# Calculated bulk modulus, shear modulus and elastic constant C33 for crystals of space group R-3m

This table contains calculated values of the bulk modulus, shear modulus and elastic constant C33 for 7 crystals of space group R-3m. The calculations were made with MACE-MPA-0+D3(BJ) in MACE 0.3.16.

```
crystal     bulk modulus (GPa)  shear modulus (GPa)  C33 (GPa)
ZrHf3O8                  254.2               107.38      332.0
Zn2Al3GaO8               195.8                92.86      370.1
Zr5SiN8                  189.4                64.83      281.3
InAgO2                   104.4                31.92      293.3
MgHgO2                    95.8                28.78      364.8
Sc2Se3                    33.6                23.85       55.2
Sn2TeS3                   42.1                21.30       97.2
```

The highest elastic constant C33 in the table is found for Zn2Al3GaO8 (370.1 GPa), the lowest for Sc2Se3 (55.2 GPa). The bulk modulus mostly increases along with the elastic constant C33. MgHgO2 does not follow this tendency. Compared with Zr5SiN8, it has the higher elastic constant C33 (364.8 GPa against 281.3 GPa), but the lower bulk modulus (95.8 GPa against 189.4 GPa). Despite almost equal values of elastic constant C33, 370.1 GPa for Zn2Al3GaO8 and 364.8 GPa for MgHgO2, the bulk modulus is 195.8 GPa for the one and 95.8 GPa for the other.